The following table gathers 11 crystals of two elements. For each of them, the elastic constant C11 and Young's modulus were obtained by calculation with LDA in GPAW.

| crystal | C11 (GPa) | Young's modulus (GPa) |
|---|---|---|
| CdO (zinc blende) | 127 | 42.4 |
| AlSb (zinc blende) | 85 | 77.5 |
| GeTe (R3m) | 116 | 88.7 |
| LaNi2 (cubic Laves) | 170 | 100.9 |
| LaPd3 (Cu3Au type) | 207 | 146.9 |
| NbRh (P4/mmm) | 416 | 249.9 |
| HfO2 (rutile) | 296 | 280.4 |
| SrB6 (Pm-3m) | 447 | 283.7 |
| CeB6 (Pm-3m) | 524 | 313.3 |
| HfC (rock salt) | 585 | 480.3 |
| BN (wurtzite) | 992 | 911.6 |

On the whole, the elastic constant C11 is higher where the Young's modulus is higher. This is a tendency, not a strict law. One departure from the rule is found in AlSb, whose Young's modulus of 77.5 GPa is higher than the 42.4 GPa of CdO, while its elastic constant C11 of 85 GPa is lower than the 127 GPa of CdO. Averaged over the 3 crystals that contain boron, the elastic constant C11 comes to 654 GPa, compared with 250 GPa for the rest.